All values in the table come from PBE calculations in VASP, and they cover the distance to the site's neighbours and change in volume per atom of 11 germanium-doped crystals.

```
crystal	crystal structure	defect	mean distance to neighbours (Å)	change in volume (%)
AlGaInN3	Cm	Ge-doped, cell of 36 atoms	1.9075	-1.3
Co3NiSi8	Pm-3m	Ge-doped, cell of 24 atoms	2.3659	1.0
InAlSb2	R3m	Ge-doped, cell of 28 atoms	2.5659	-1.7
InSb	zinc blende	Ge-doped, cell of 32 atoms	2.6746	-1.3
AlGa2InSb4	P3m1	Ge-doped, cell of 32 atoms	2.5204	-1.6
GaP	zinc blende	Ge-doped, cell of 32 atoms	2.4285	1.0
HfSiSn2O8	C2/m	Ge-doped, cell of 36 atoms	1.9541	-2.1
SiO2	I-42d	Ge-doped, cell of 24 atoms	1.7480	0.1
Co	fcc	Ge-doped, cell of 27 atoms	2.5384	0.6
In4SbP3	P-43m	Ge-doped, cell of 32 atoms	2.6549	0.7
CuSi2P3	P3m1	Ge-doped, cell of 24 atoms	2.3752	1.4
```

I can't see any clear relation between the distance to the site's neighbours and the change in volume per atom in this table. With 2.5204 Å for Ge-doped AlGa2InSb4 and 2.5384 Å for Ge-doped Co, the distance to the site's neighbours is close, but the change in volume per atom comes out at -1.6 % and 0.6 % respectively. The largest change in volume per atom belongs to Ge-doped CuSi2P3 (1.4 %), while Ge-doped HfSiSn2O8 has the smallest (-2.1 %). Averaged over the 3 crystals that contain phosphorus, the change in volume per atom comes to 1.0 %. For the rest it is -0.8 %.